Calculations with HSEsol in the unnamed code provided the net spin moments per atom of 11 crystals that contain barium, which are listed in the table below. The crystal structures used in these calculations had previously been relaxed with PBE. The mean atomic mass requires no calculation, since it is determined by the formula alone.

| crystal | structure | mean atomic mass (u) | net moment per atom (μB) |
|---|---|---|---|
| BaMnBiAs | I4/mmm | 119 | 0.000 |
| BaSrRuPbO6 | I-4 | 63 | 0.244 |
| BaSrHfRuO6 | F-43m | 60 | 0.200 |
| Ba3Ru2SnO9 | Cmmm | 58 | 0.273 |
| BaRuO3 | cubic perovskite | 57 | 0.434 |
| Ba4FeNiO8 | Pc | 57 | 0.429 |
| BaSrRuSnO6 | I-4 | 54 | 0.200 |
| Ba2CoMoO6 | Fm-3m | 53 | 0.300 |
| Ba2NiMoO6 | Fm-3m | 53 | 0.200 |
| BaCaRu2O6 | Imm2 | 48 | 0.400 |
| BaSrTiRuO6 | F-43m | 47 | 0.200 |

Within this set, the mean atomic mass does not follow the net spin moment per atom in any clear way. With 0.434 μB, the net spin moment per atom of BaRuO3 is the largest in the table. That of BaMnBiAs, 0.000 μB, is the smallest.